**Band gap and effective hole mass across crystals of space group Cm that contain germanium**

Computed with PBEsol (VASP 6.6.1): band gap and effective hole mass for 6 crystals of space group Cm that contain germanium. The crystal structures used here were relaxed with PBE first. The mean atomic mass column is taken from the formula, not calculated.

```
crystal      band gap (eV)  mean atomic mass (u)  hole mass (mₑ)
Si11Ge                 0.5                  31.8             0.2
HfSi3Ge2N8             1.4                  37.1             0.6
Na4SiGeS6              2.3                  32.1             1.5
Na4SiGeS4O2            2.5                  29.4             1.8
Li4SiGeS6              2.2                  26.7             1.8
Na4SiGeO6              3.2                  24.1             3.8
```

The band gap ranges from 0.5 eV for Si11Ge to 3.2 eV for Na4SiGeO6. Where the effective hole mass is larger, the band gap is mostly larger as well.

Li4SiGeS6 breaks the pattern relative to Na4SiGeS6, with a larger effective hole mass (1.8 mₑ vs 1.5 mₑ) but a smaller band gap (2.2 eV vs 2.3 eV). The 3 crystals that contain sodium have a mean band gap of 2.7 eV, the others 1.4 eV.